Using OFR2 in VASP, we calculated the densities of states near the Fermi level of 14 crystals that contain silicon, and the results are collected in the table below. Each structure had first been relaxed with r2SCAN, a separate method from that used for the calculations themselves. Unlike the other columns, the mean atomic mass was not calculated but simply read off the chemical formula.

| crystal | structure | mean atomic mass (u) | DOS within 0.2 eV of the Fermi level (states/eV per atom) |
|---|---|---|---|
| TiSi2 | Cmcm | 34.68 | 0.26 |
| Ti2Mo2SiGe | P4mm | 64.72 | 0.66 |
| ZrCo2Si2 | I4/mmm | 53.05 | 0.49 |
| Zr2WSi2 | P4/mbm | 84.49 | 0.33 |
| SiGe2Sn3 | P3m1 | 88.25 | 0.01 |
| Ti2SiGe3 | C2 | 56.95 | 0.35 |
| YCu2Si2 | I4/mmm | 54.43 | 0.24 |
| ZrRu2Si2 | I4/mmm | 69.91 | 0.38 |
| Ti3MoSi4 | Pm | 43.99 | 0.58 |
| TiSi2 | Fddd | 34.68 | 0.36 |
| Zr2CoSi2 | C2/m | 59.51 | 0.71 |
| Zr2SiGe3 | C2 | 71.40 | 0.33 |
| Ta2SiGe3 | C2 | 101.31 | 0.29 |
| Ti2CoNi2Si4 | P3m1 | 42.71 | 0.30 |

No crystal in the table has a density of states near the Fermi level above that of Zr2CoSi2, which comes to 0.71 states/eV per atom, and none falls below that of SiGe2Sn3, at 0.01 states/eV per atom. As far as this table goes, the density of states near the Fermi level and the mean atomic mass seem to be unrelated.